The table below covers 13 crystals that contain rhodium. Its columns give the density and volume per atom. None of these values was measured. They come from r2SCAN calculations in VASP 6.6.1. The mean atomic mass is listed for comparison. It is worked out from the formula alone.

```
crystal                density (g/cm³)  volume per atom (Å³)  mean atomic mass (u)
Rh3Sb (Cu3Au type)                11.8                15.159                 107.6
Hf3Rh3SiGe2 (P-6)                 11.7                16.058                 113.1
Cu6RhIr (P-6m2)                   11.5                12.244                  84.6
Al6CuPt3Rh2 (Cmmm)                10.2                13.772                  84.7
Ti3Rh5 (Pbam)                      9.5                14.396                  82.3
AlGaRh2 (Heusler)                  9.4                13.359                  75.6
Mg2AuRh (P4/mmm)                   9.2                15.793                  87.1
ZrRhAs (half-Heusler)              8.0                18.683                  89.7
AlRh (NiAs type)                   7.8                13.885                  64.9
ScRhTe (half-Heusler)              7.4                20.662                  91.8
Al3Co2Rh (P-3m1)                   7.0                11.973                  50.3
LiRh2Si2 (P4/mbm)                  6.7                13.385                  53.8
Li7Mn4RhO12 (C2)                   4.5                 8.657                  23.5
```

The volume per atom spans a range from 8.657 Å³ for Li7Mn4RhO12 to 20.662 Å³ for ScRhTe. Crystals with a higher mean atomic mass tend to have a larger volume per atom as well. Cu6RhIr and AlRh break the pattern. Cu6RhIr has the higher mean atomic mass, at 84.6 u against 64.9 u. Its volume per atom, 12.244 Å³, is smaller than the 13.885 Å³ of AlRh.